This table gives the ionisation energy, electron affinity and minimum direct gap of 11 films with (001) faces. The figures were calculated, using HSE06@PBE within GPAW. The geometries used here come from an earlier relaxation with PBEsol.

```
crystal	crystal structure	film	ionisation energy (eV)	electron affinity (eV)	minimum direct gap (eV)
KSbF6(001)	Fm-3m	9.0 Å	11.63	3.7	7.89
NaF(001)	rock salt	11.6 Å	8.63	0.9	7.76
ZrO2(001)	I4_1/amd	10.7 Å	7.15	2.0	5.31
MgWO4(001)	P2/c	9.9 Å	8.39	3.4	5.16
Li2PtF6(001)	P4_2/mnm	18.3 Å	8.53	3.9	4.62
AlGaO3(001)	C2/m	5.6 Å	8.01	4.1	3.91
C(001)	Ia-3	4.5 Å, H-capped	4.57	0.9	3.65
Bi2O3(001)	Pccn	5.6 Å	7.22	4.7	2.53
BaZrS3(001)	Pnma	3.5 Å	5.31	3.4	1.90
TaAgS3(001)	Pnma	6.1 Å	6.25	4.7	1.59
NaSb(001)	P2_1/c	16.4 Å	3.72	2.5	1.27
```

For the minimum direct gap, the extremes are KSbF6(001) (7.89 eV) and NaSb(001) (1.27 eV), the former being the largest and the latter the smallest. The ionisation energy and the minimum direct gap tend to rise together: a higher ionisation energy mostly goes with a larger minimum direct gap. One case running against this is Li2PtF6(001), whose ionisation energy (8.53 eV) exceeds that of ZrO2(001) (7.15 eV) while its minimum direct gap (4.62 eV) is smaller than that of ZrO2(001) (5.31 eV). Although ZrO2(001) and Bi2O3(001) are almost matched in ionisation energy (7.15 eV versus 7.22 eV), they are well apart in minimum direct gap (5.31 eV versus 2.53 eV). Averaged over the 3 crystals that contain fluorine, the minimum direct gap is 6.76 eV. For the remaining crystals it is 3.17 eV.